# Calculated minimum direct gaps of crystals that contain selenium

The table lists the minimum direct gaps of 14 crystals that contain selenium, which we calculate with r2SCAN+D4 in VASP 6.6.1. Before these calculations, we relax the crystal structures with r2SCAN+D3(BJ). The mean atomic mass does not come from the calculations. It follows from the formula.

```
crystal       structure  mean atomic mass (u)  minimum direct gap (eV)
TeSeO6               C2                  37.8                     2.98
Al6Se5S              Cm                  49.1                     1.68
GaSe             P6_3mc                  74.3                     1.43
Ga5In3Se6S2        P3m1                  76.9                     1.22
Sb2Se3             Pnma                  96.1                     1.12
In4Se3S            C2/m                  91.0                     0.97
Ga4In4Se7S         P3m1                  82.7                     0.96
Ga3In3Te2Se4         Cm                  93.7                     0.90
GaInSe2            P3m1                  85.6                     0.89
In2Se3            P-3m1                  93.3                     0.84
InSe              P-6m2                  96.9                     0.82
Ga2TeSe            P3m1                  86.5                     0.77
GaIn3Te2Se2        P3m1                 103.4                     0.66
Sb2Se3             R-3m                  96.1                     0.15
```

The minimum direct gap spans from 0.15 eV for Sb2Se3 (R-3m) to 2.98 eV for TeSeO6. The minimum direct gap and the mean atomic mass tend to run in opposite directions: where the minimum direct gap is larger, the mean atomic mass is usually lower. A case that does not fit is the comparison of Sb2Se3 (Pnma) (minimum direct gap 1.12 eV, mean atomic mass 96.1 u) with Ga2TeSe (minimum direct gap 0.77 eV, mean atomic mass 86.5 u), where the larger minimum direct gap is accompanied by a higher mean atomic mass.